Calculated surface energy and work function of films with (100) faces

Here we compare 17 films with (100) faces in terms of their surface energy and work function. The values were computed with PBE, using VASP 6.6.1.

\begin{tabular}{lrrrr}
\hline
crystal & crystal structure & film & surface energy (J/m²) & work function (eV) \\
\hline
NbW2(100) & Fmmm & 4.8 Å & 3.4 & 3.9 \\
HfNb2C3(100) & C2/m & 9.6 Å & 3.2 & 3.7 \\
MgZnO2(100) & Cmmm & 7.9 Å & 2.7 & 5.9 \\
MnMo(100) & Cmmm & 6.2 Å & 2.6 & 3.9 \\
Zr2Ti3N5(100) & C2/m & 9.0 Å & 2.6 & 3.6 \\
ZrHf3N4(100) & Imm2 & 7.9 Å & 2.5 & 3.9 \\
FeNiPt(100) & Imm2 & 5.4 Å & 2.1 & 4.6 \\
WSiGe(100) & Cmmm & 4.7 Å & 1.8 & 4.7 \\
MnFeNiPd(100) & Ama2 & 6.5 Å & 1.5 & 4.5 \\
Ti2SiSn(100) & Pmn2\_1 & 7.6 Å & 1.4 & 4.0 \\
Al4CuRu(100) & P4/nmm & 8.3 Å & 1.2 & 4.1 \\
LiCu3(100) & I4/mmm & 9.1 Å & 1.1 & 3.8 \\
Ni2Au(100) & C2/m & 13.1 Å & 0.9 & 5.1 \\
Rb2PtS2(100) & Immm & 7.4 Å & 0.8 & 2.9 \\
KMnP(100) & P4/nmm & 3.8 Å & 0.6 & 3.3 \\
GaSn(100) & I-4m2 & 16.6 Å & 0.2 & 4.1 \\
MnPBr(100) & Pca2\_1 & 8.8 Å & -0.3 & 5.8 \\
\hline
\end{tabular}

- In this set, no crystal exceeds MgZnO2(100) in work function (5.9 eV), and none falls below Rb2PtS2(100) (2.9 eV).
- Knowing the work function of a crystal here tells us little about its surface energy, since the two do not appear to be related in any clear way.
- Compare MgZnO2(100) and MnPBr(100): the work function is 5.9 eV and 5.8 eV, nearly identical, whereas the surface energy is 2.7 J/m² and -0.3 J/m².